We calculated volume per atom and maximum zone-centre phonon frequency without LO shift for 9 crystals of space group R-3m with HSE06, running the unnamed code. The values follow.

```
crystal   volume per atom (Å³)  max. phonon at Γ, no LO shift (cm⁻¹)
CuPdO2                  11.120                                   606
PdRuO2                  11.284                                   704
V2GaC                   11.729                                   727
GaIn4N5                 11.845                                   604
Nb2Fe3Mo                13.395                                   320
Nb2Co3Mo                13.409                                   345
Sc3N2                   14.155                                   538
Hf2AlC                  16.608                                   615
LaCuO2                  18.080                                   643
```

At the ends of the volume per atom range stand CuPdO2, with 11.120 Å³, and LaCuO2, with 18.080 Å³. In these data, maximum zone-centre phonon frequency without LO shift does not follow volume per atom in any clear way.